This entry gives bulk modulus, Young's modulus and volume per atom for 9 crystals that contain mercury. The values come from MACE-MPA-0 calculations in MACE 0.3.16.

| crystal | structure | bulk modulus (GPa) | Young's modulus (GPa) | volume per atom (Å³) |
|---|---|---|---|---|
| CeIn3Hg2Rh | P-4m2 | 59 | 79 | 24.12 |
| AlGaHgO4 | R3m | 154 | 92 | 11.82 |
| Mg2CdHgTe3S | Pmm2 | 37 | 37 | 33.14 |
| Mg3Hg3SeS5 | P31m | 50 | 41 | 25.75 |
| CoHgPt2O4 | P2/m | 124 | 115 | 12.81 |
| Al5Hg | P2/m | 65 | 30 | 17.82 |
| Mg3Hg3Se4S2 | Cm | 46 | 41 | 27.76 |
| Mn2HgSe2S | Imm2 | 40 | 29 | 26.34 |
| CsHg2 | cubic Laves | 7 | 8 | 38.83 |

CoHgPt2O4 has the highest Young's modulus in the table, 115 GPa. CsHg2 has the lowest Young's modulus, 8 GPa. Bulk modulus and Young's modulus tend to rise together. Where the bulk modulus is higher, the Young's modulus is mostly higher. An example that breaks the trend is Al5Hg, whose bulk modulus of 65 GPa is higher than the 46 GPa of Mg3Hg3Se4S2, but whose Young's modulus of 30 GPa is lower than the 41 GPa of Mg3Hg3Se4S2.